Here are calculated values for 9 crystals that contain magnesium, covering maximum zone-centre phonon frequency without LO shift and minimum optical phonon frequency, obtained with PBEsol using GPAW. The mean atomic mass does not depend on the calculations at all, as it is fixed by the formula.

| crystal | max. phonon at Γ, no LO shift (cm⁻¹) | min. optical phonon at Γ (cm⁻¹) | mean atomic mass (u) |
|---|---|---|---|
| MgGeO3 (C2/m) | 836.0 | 134 | 29 |
| Mg4SnN4 (P-43m) | 604.4 | 190 | 30 |
| MgZnS2 (R-3m) | 466.5 | 85 | 38 |
| MgZn3S4 (P3m1) | 388.7 | 50 | 44 |
| LiMgSb (P6_3mc) | 272.4 | 60 | 51 |
| MgSnSeC (R3m) | 643.3 | 97 | 58 |
| MgRu (P4/mmm) | 299.7 | 202 | 63 |
| MgCdHgS3 (P3m1) | 347.0 | 29 | 72 |
| MgZr3 (Pm-3n) | 261.4 | 82 | 74 |

The maximum zone-centre phonon frequency without LO shift spans from 261.4 cm⁻¹ for MgZr3 up to 836.0 cm⁻¹ for MgGeO3. On the whole, a higher maximum zone-centre phonon frequency without LO shift goes along with a lower mean atomic mass in this set. This does not hold for MgSnSeC and MgZnS2: the maximum zone-centre phonon frequency without LO shift of MgSnSeC is higher (643.3 cm⁻¹ compared with 466.5 cm⁻¹), but its mean atomic mass is higher, 58 u against 38 u.